The work function and density of states near the Fermi level of films that contain carbon from calculation

For 15 films that contain carbon, the work function and density of states near the Fermi level given below were calculated with LDA in SIESTA. All structures were first relaxed with PBEsol and then used for these calculations.

| crystal | crystal structure | film | work function (eV) | DOS within 0.2 eV of the Fermi level (states/eV per atom) |
|---|---|---|---|---|
| Zr2CN(110) | P4/mmm | 11.5 Å | 2.929 | 0.243 |
| HfTiC(11-20) | R3m | 7.9 Å | 2.942 | 0.867 |
| Zr3TiW2C6(11-20) | – | 9 Å, Ti at the surface | 2.958 | 0.380 |
| Ta2C(10-10) | CdI2 type | 10.7 Å | 3.354 | 0.646 |
| ZrTaC2(11-20) | R-3m | 9.6 Å | 3.557 | 0.380 |
| Hf2V2CN3(010) | C2/m | 6.1 Å | 3.635 | 0.574 |
| Ti2Mo2CN(100) | I-4m2 | 4.2 Å | 3.848 | 0.814 |
| TaC(110) | rock salt | 7.9 Å | 4.086 | 0.435 |
| Mo6C5(110) | C2/m | 8.8 Å | 4.130 | 0.467 |
| WMoC(001) | P2_1/c | 12.1 Å | 4.159 | 0.574 |
| Ta2NbC3(10-10) | P-3m1 | 10.9 Å | 4.265 | 0.404 |
| TaSi2C3(11-20) | P3m1 | 7.9 Å | 4.361 | 0.199 |
| Si2GeC(11-20) | P3m1 | 8.5 Å | 4.473 | 0.175 |
| Ta3CN2(010) | Amm2 | 9.2 Å | 4.486 | 0.508 |
| MoCS(010) | Cmc2_1 | 20.2 Å | 4.920 | 0.405 |

Among these crystals, the density of states near the Fermi level is highest for HfTiC(11-20) (0.867 states/eV per atom) and lowest for Si2GeC(11-20) (0.175 states/eV per atom). The density of states near the Fermi level and the work function show no clear relation in this table. A mean density of states near the Fermi level of 0.687 states/eV per atom is found for the 3 crystals that contain titanium, compared with 0.417 states/eV per atom for all others.